Here are 7 films that contain magnesium. The density of states near the Fermi level and work function in each row come from LDA calculations run in GPAW. Structure relaxation was done separately, with PBE.

```
crystal         crystal structure                     film  DOS within 0.2 eV of the Fermi level (states/eV per atom)  work function (eV)
Mg3Au(0001)              P6_3/mmc                    8.6 Å                                                      0.368                 3.4
MgHgS2(110)                P4/mmm                   16.3 Å                                                      0.223                 5.2
SrCaMg2(11-20)                  –   7 Å, Sr at the surface                                                      1.034                 2.5
CaMg(11-20)                     –   7 Å, Ca at the surface                                                      1.012                 2.8
CaLiMg2(11-20)                  –   7 Å, Li at the surface                                                      0.878                 3.3
MgCoCu(0001)                    –  13 Å, Mg at the surface                                                      0.852                 4.4
MgSnS2(110)                P4/mmm                   11.2 Å                                                      0.021                 3.9
```

Crystals with a larger work function mostly have a lower density of states near the Fermi level. MgHgS2(110) and MgSnS2(110) go against this. MgHgS2(110) has the larger work function, 5.2 eV to 3.9 eV, while its density of states near the Fermi level of 0.223 states/eV per atom is higher than the 0.021 states/eV per atom of MgSnS2(110). The work function ranges from 2.5 eV for SrCaMg2(11-20) up to 5.2 eV for MgHgS2(110). Split the table: 3 crystals contain calcium. Their mean work function is 2.9 eV, against 4.2 eV for the rest.